Defect formation energy, gap between filled and empty levels and outward shift of the neighbours for a set of point defects in crystals that contain oxygen

Table contents: defect formation energy, gap between filled and empty levels and outward shift of the neighbours of 17 point defects in crystals that contain oxygen, from PBEsol calculations performed with VASP.

\begin{tabular}{lrrrrr}
\hline
crystal & crystal structure & defect & defect formation energy (eV) & gap between filled and empty levels (eV) & mean outward shift of neighbours (Å) \\
\hline
AlGaIn2O6 & P-6m2 & Al-on-In antisite, cell of 40 atoms & -2.936 & 1.67 & -0.182 \\
LiO & P-62m & O vacancy (site 1 of 2), cell of 35 atoms & -2.271 & 2.25 & -0.066 \\
SiO2 & C2 & O vacancy (site 3 of 5), cell of 23 atoms & 1.371 & 4.82 & -0.213 \\
ZnCdO2 & P-4m2 & O vacancy, −2.4\% biaxial strain in the (001) plane, cell of 31 atoms & 2.744 & 1.11 & -0.120 \\
Mg4Zn3O7 & Cm & O vacancy (site 1 of 7), cell of 27 atoms & 4.510 & 1.78 & -0.090 \\
Zr3TiO8 & I-42m & O vacancy (4-fold site), cell of 23 atoms & 5.676 & 0.58 & -0.140 \\
ZrSiO4 & I4\_1/a & O vacancy, cell of 23 atoms & 5.763 & 2.24 & -0.210 \\
LaYO3 & P3m1 & O vacancy (3-fold site), cell of 29 atoms & 6.466 & 0.98 & 0.074 \\
Mg2SiO4 & Pbam & O vacancy (3-fold site), cell of 27 atoms & 6.575 & 2.22 & -0.037 \\
Ta2CoO6 & P4\_2/mnm & Co-on-Ta antisite, cell of 36 atoms & 7.236 & 0.00 & -0.046 \\
ZrO2 & Pnma & Zr vacancy, cell of 23 atoms & 7.740 & 0.23 & 0.348 \\
MgZn2O3 & Cm & Mg vacancy (site 1 of 2), cell of 35 atoms & 8.239 & 0.00 & 0.213 \\
Li2TaNbO6 & R3 & Li-on-Nb antisite, cell of 40 atoms & 12.626 & 0.00 & 0.085 \\
ScAl2GaO6 & R3 & Sc vacancy, cell of 39 atoms & 12.820 & 0.00 & 0.153 \\
BaTiO3 & P4mm & Ti vacancy, cell of 39 atoms & 14.489 & 0.00 & 0.179 \\
ZrTiO4 & Pmc2\_1 & Ti vacancy, cell of 23 atoms & 15.857 & 0.63 & 0.325 \\
ZrHfO4 & P2\_1/c & Zr vacancy, cell of 35 atoms & 17.438 & 0.00 & 0.167 \\
\hline
\end{tabular}

The largest outward shift of the neighbours is found for the Zr vacancy in ZrO2, the smallest outward shift of the neighbours for the O vacancy in SiO2. The data show a general trend of outward shift of the neighbours rising with defect formation energy. Compared with the O vacancy in LiO, the O vacancy in ZrSiO4 has a higher defect formation energy (5.763 eV against −2.271 eV), while its outward shift of the neighbours is smaller (−0.210 Å against −0.066 Å). The tendency is also broken by the Zr vacancy in ZrHfO4 relative to the Zr vacancy in ZrO2: defect formation energy of 17.438 eV against 7.740 eV, but outward shift of the neighbours of 0.167 Å against 0.348 Å, so the outward shift of the neighbours of the Zr vacancy in ZrHfO4 is smaller despite its higher defect formation energy. Averaged over the 3 crystals that contain silicon, the outward shift of the neighbours is −0.153 Å. The other crystals average 0.064 Å. Only neutral defects are considered. Atoms added or removed are taken from or returned to the pure elements.